We calculated the Poisson's ratio, volume per atom and transverse speed of sound of 10 crystals of three elements with PET-OMat-S as implemented in UPET 0.3.1, and the table that follows reports the values obtained.

| crystal | structure | Poisson's ratio | volume per atom (Å³) | transverse speed of sound (km/s) |
|---|---|---|---|---|
| GaInAs2 | R3m | 0.268 | 26.778 | 2.333 |
| LaVMo2 | P2/m | 0.347 | 20.104 | 1.941 |
| V2FePd | P4/mmm | 0.353 | 12.997 | 2.744 |
| Zr3Hf2N5 | I4/mmm | 0.272 | 11.940 | 3.665 |
| TiTaN2 | P-3m1 | 0.275 | 10.482 | 3.819 |
| Co2CuAg | P-6m2 | 0.337 | 13.003 | 2.381 |
| CoNi2Cu | I-4m2 | 0.316 | 11.023 | 2.921 |
| Ta4Co7Ag | C2/m | 0.291 | 13.291 | 2.756 |
| NbNiPt | Imm2 | 0.326 | 14.740 | 2.552 |
| ZrAl2Sn | Pmm2 | 0.272 | 20.370 | 2.814 |

The transverse speed of sound spans a range from 1.941 km/s for LaVMo2 up to 3.819 km/s for TiTaN2. The transverse speed of sound and the volume per atom broadly move in opposite directions, so that crystals whose transverse speed of sound is higher usually have a smaller volume per atom. An exception to the trend appears when ZrAl2Sn is compared with Co2CuAg. The transverse speed of sound of ZrAl2Sn, 2.814 km/s, is higher than that of Co2CuAg, 2.381 km/s, and still its volume per atom is larger, 20.370 Å³ against 13.003 Å³.